**The work function, surface energy and mean nearest-neighbour distance of films with (110) faces from calculation**

The table lists the work function, surface energy and mean nearest-neighbour distance of 7 films with (110) faces, calculated with LDA in CP2K.

\begin{tabular}{lrrrrr}
\hline
crystal & crystal structure & film & work function (eV) & surface energy (J/m²) & mean nearest-neighbour distance (Å) \\
\hline
MgIn(110) & P4/mmm & 13.9 Å & 4.12 & 0.7 & 3.13 \\
Sn(110) & I4\_1/amd & 12.4 Å & 4.68 & 0.7 & 2.96 \\
Al4Cu(110) & I4/mmm & 4.0 Å & 4.58 & 1.3 & 2.61 \\
ScNi2Sb(110) & Heusler & 8.7 Å & 3.90 & 1.4 & 2.50 \\
ZnNi2Cu(110) & Heusler & 6.0 Å & 5.18 & 2.2 & 2.38 \\
NiSi(110) & Pmmn & 6.6 Å & 4.97 & 1.3 & 2.28 \\
V2CN(110) & P4/mmm & 6.2 Å & 4.42 & 1.7 & 1.97 \\
\hline
\end{tabular}

The mean nearest-neighbour distance tended to fall as the surface energy rose. The comparison of ScNi2Sb(110) with NiSi(110) ran counter to this: a surface energy of 1.4 J/m² against 1.3 J/m² came with a mean nearest-neighbour distance of 2.50 Å against 2.28 Å, so the mean nearest-neighbour distance of ScNi2Sb(110) was larger. The mean nearest-neighbour distance ranged from 1.97 Å for V2CN(110) to 3.13 Å for MgIn(110).